**Computed band gap and effective hole mass of some crystals that contain scandium**

Using FLEUR MaX-R8.1, the band gap and effective hole mass of 13 crystals that contain scandium were calculated with PBEsol. The results are set out in the table below. All structures had first been relaxed with PBE, and the calculations were then done on them. The mean atomic mass needs no calculation of this kind, since it follows from the formula alone.

<table>
<tr><th>crystal</th><th>band gap (eV)</th><th>mean atomic mass (u)</th><th>hole mass (mₑ)</th></tr>
<tr><td>ScInO3 (R-3c)</td><td>1.82</td><td>41.6</td><td>0.76</td></tr>
<tr><td>Sc7InN8 (P2/m)</td><td>0.35</td><td>33.8</td><td>0.42</td></tr>
<tr><td>Sc2AlGaN4 (P-1)</td><td>0.97</td><td>30.3</td><td>0.40</td></tr>
<tr><td>Sc2AlN3 (Immm)</td><td>0.43</td><td>26.5</td><td>0.39</td></tr>
<tr><td>CsRbKScH6 (F-43m)</td><td>2.72</td><td>30.8</td><td>1.24</td></tr>
<tr><td>LaScAl2O6 (R32)</td><td>3.74</td><td>33.4</td><td>0.99</td></tr>
<tr><td>LaY2ScO6 (R3)</td><td>4.21</td><td>45.8</td><td>2.00</td></tr>
<tr><td>Sc3GaN4 (R-3m)</td><td>0.47</td><td>32.6</td><td>0.59</td></tr>
<tr><td>ScNbO4 (P-4m2)</td><td>1.86</td><td>33.6</td><td>1.40</td></tr>
<tr><td>Cs2KScH6 (Fm-3m)</td><td>2.68</td><td>35.6</td><td>1.12</td></tr>
<tr><td>Sc2AlGaN4 (Cm)</td><td>0.96</td><td>30.3</td><td>0.42</td></tr>
<tr><td>Sc4Al3N7 (C2/m)</td><td>0.57</td><td>25.6</td><td>0.44</td></tr>
<tr><td>Sc2GaN3 (Immm)</td><td>0.80</td><td>33.6</td><td>0.43</td></tr>
</table>

As a rule, though not always, the crystals whose effective hole mass is larger are also those whose band gap is larger. The tendency has exceptions. One is Sc3GaN4, which has a larger effective hole mass than Sc2AlGaN4 (P-1) (0.59 mₑ against 0.40 mₑ) but a band gap of 0.47 eV, smaller than the 0.97 eV of Sc2AlGaN4 (P-1).

ScNbO4 and LaScAl2O6 also run against the tendency. Although the effective hole mass of ScNbO4 is larger (1.40 mₑ, compared with 0.99 mₑ for LaScAl2O6), its band gap is smaller, at 1.86 eV as opposed to 3.74 eV. Averaged over the 7 crystals that contain nitrogen, the effective hole mass is 0.44 mₑ. Over the remaining crystals it is 1.25 mₑ. Of all the crystals listed, LaY2ScO6 has the largest effective hole mass (2.00 mₑ) and Sc2AlN3 the smallest (0.39 mₑ).